### Computed change in volume per atom, maximum atomic spin moment, gap between filled and empty levels and distance to the site's neighbours of nitrogen-doped crystals

Below are change in volume per atom, maximum atomic spin moment, gap between filled and empty levels and distance to the site's neighbours of 16 nitrogen-doped crystals. They come from r2SCAN calculations run in the unnamed code.

```
crystal    crystal structure                     defect  change in volume (%)  max. spin moment of an atom (μB)  gap between filled and empty levels (eV)  mean distance to neighbours (Å)
TiO2                P4_2/mnm  N-doped, cell of 24 atoms                  0.89                              0.62                                     1.251                            2.014
YInO3                    R32  N-doped, cell of 30 atoms                  0.87                              0.70                                     1.200                            2.282
LaYGeO5                   Pc  N-doped, cell of 32 atoms                  1.28                              0.57                                     1.772                            1.791
BaBe3O4                P-62c  N-doped, cell of 64 atoms                  0.41                              0.55                                     0.000                            1.721
TiSiC2                   R3m  N-doped, cell of 48 atoms                 −0.35                              0.08                                     0.000                            1.979
Zr2HfTiO8                 P2  N-doped, cell of 48 atoms                  0.45                              0.62                                     1.458                            2.093
ZrTi3O8                 C222  N-doped, cell of 36 atoms                  0.34                              0.61                                     1.419                            2.077
InBO3                   R-3c  N-doped, cell of 40 atoms                  0.59                              0.45                                     2.021                            1.452
Nb2Cu3O8                 P-1  N-doped, cell of 26 atoms                 −0.23                              0.68                                     0.355                            1.994
K3NbO8                 I-42m  N-doped, cell of 24 atoms                  1.19                              0.35                                     2.028                            1.365
NaLiNb2O6                 R3  N-doped, cell of 40 atoms                  0.54                              0.62                                     1.010                            2.204
Sr2TaGaO6               I4/m  N-doped, cell of 30 atoms                  0.79                              0.62                                     0.605                            2.021
SnO2                P4_2/mnm  N-doped, cell of 48 atoms                  0.52                              0.73                                     1.806                            2.109
Ni2SiO4               spinel  N-doped, cell of 28 atoms                 −0.20                              1.68                                     0.000                            1.758
NiMoO4                  P2/c  N-doped, cell of 24 atoms                 −0.67                              1.60                                     0.000                            1.890
GeO2                P4_2/mnm  N-doped, cell of 24 atoms                  0.96                              0.67                                     1.672                            1.919
```

The change in volume per atom and the gap between filled and empty levels tend to rise together. N-doped TiO2 and N-doped SnO2 go against the tendency. The change in volume per atom is larger for N-doped TiO2, at 0.89 % against 0.52 %. Its gap between filled and empty levels is still smaller, at 1.251 eV against 1.806 eV.